The transverse speed of sound, minimum optical phonon frequency and density of crystals that contain arsenic

We calculated the transverse speed of sound, minimum optical phonon frequency and density of 12 crystals that contain arsenic using PET-OMAD-S as implemented in UPET. The table below collects the values.

```
crystal     structure  transverse speed of sound (km/s)  min. optical phonon at Γ (cm⁻¹)  density (g/cm³)
GaInBiAs          R3m                              1.76                            32.72             6.50
GaIn3As2N2      P-4m2                              2.20                            27.54             6.16
GaIn2SbAs2      I-4m2                              2.02                            39.92             5.58
GaInSbAs         Pmm2                              2.10                            49.70             5.58
Sc4Sb2AsP        P2/m                              2.93                            84.37             5.11
Al2SbAs         P-4m2                              2.85                            77.66             4.02
Al4SbAs2P        Pmm2                              3.09                            65.38             3.61
Al7As5P2          R3m                              3.35                            39.62             3.35
LiAsF6            R-3                              2.18                            85.28             3.31
Mg2AsH         P4/mmm                              3.29                            98.07             3.23
Al2AsP          I-42d                              3.56                            98.66             3.07
Al2AsP             Cm                              3.55                            71.04             3.07
```

Among these crystals, Al2AsP (I-42d) had the highest transverse speed of sound, at 3.56 km/s, and GaInBiAs the lowest, at 1.76 km/s. Crystals with a higher density mostly had a lower transverse speed of sound. Not every pair followed this tendency. Sc4Sb2AsP had the higher density (5.11 g/cm³ against 3.31 g/cm³ for LiAsF6), yet its transverse speed of sound was higher: 2.93 km/s against 2.18 km/s. Among the 4 crystals that contain indium, the transverse speed of sound averaged 2.02 km/s, against 3.10 km/s among the rest.